The following 7 crystals that contain platinum were calculated with LDA in SIESTA 5.4.2, and the table reports their product of resistivity and mean free path and basal-plane Drude plasma energy. The mean atomic mass requires no calculation beyond the chemical formula of each crystal.

| crystal | resistivity × mean free path (×10⁻¹⁶ Ω m²) | mean atomic mass (u) | basal-plane Drude plasma energy (eV) |
|---|---|---|---|
| PdPt (P4/mmm) | 4.104 | 151 | 8.02 |
| Pt2Si (I4/mmm) | 10.704 | 139 | 6.19 |
| CuPt (R-3m) | 7.939 | 129 | 8.15 |
| PtSe2 (CdI2 type) | 26.138 | 118 | 3.21 |
| PtIr (R-3m) | 4.115 | 194 | 8.54 |
| CuPt2 (CdI2 type) | 5.422 | 151 | 8.25 |
| CoPtO2 (R-3m) | 19.772 | 72 | 5.72 |

Crystals with a higher mean atomic mass tend to have a smaller product of resistivity and mean free path, although the trend is not without exceptions. Pt2Si and CuPt run counter to this tendency. Pt2Si has the higher mean atomic mass of the two, 139 u against 129 u, but a larger product of resistivity and mean free path, 10.704 ×10⁻¹⁶ Ω m² against 7.939 ×10⁻¹⁶ Ω m². Among the crystals listed, PtSe2 has the largest product of resistivity and mean free path, at 26.138 ×10⁻¹⁶ Ω m², while PdPt has the smallest, at 4.104 ×10⁻¹⁶ Ω m².